Current results on Young's modulus and elastic constant C12 for crystals of space group P3m1

This report covers 8 crystals of space group P3m1. For each of them I calculated the Young's modulus and elastic constant C12 with PBE+D3(BJ) in the unnamed code, and the table gives the values.

```
crystal      Young's modulus (GPa)  C12 (GPa)
W2Mo2TeSe6S                    103       38.7
ReSeS                           85        2.0
Nb2Mo2TeSe7                     76       43.3
TiTeSe                          65       24.5
ZrTeSe                          57       16.5
HfTeSe                          57       15.6
Sn2TeSeS2                       39       33.9
SnTeSe                          22       39.7
```

Among these results, ReSeS has the lowest elastic constant C12 (2.0 GPa) and Nb2Mo2TeSe7 the highest elastic constant C12 (43.3 GPa). Knowing the elastic constant C12 of a crystal here tells me little about its Young's modulus. The elastic constant C12 drops steadily along TiTeSe 24.5 GPa, ZrTeSe 16.5 GPa, HfTeSe 15.6 GPa, where one element is replaced by the next one down its group.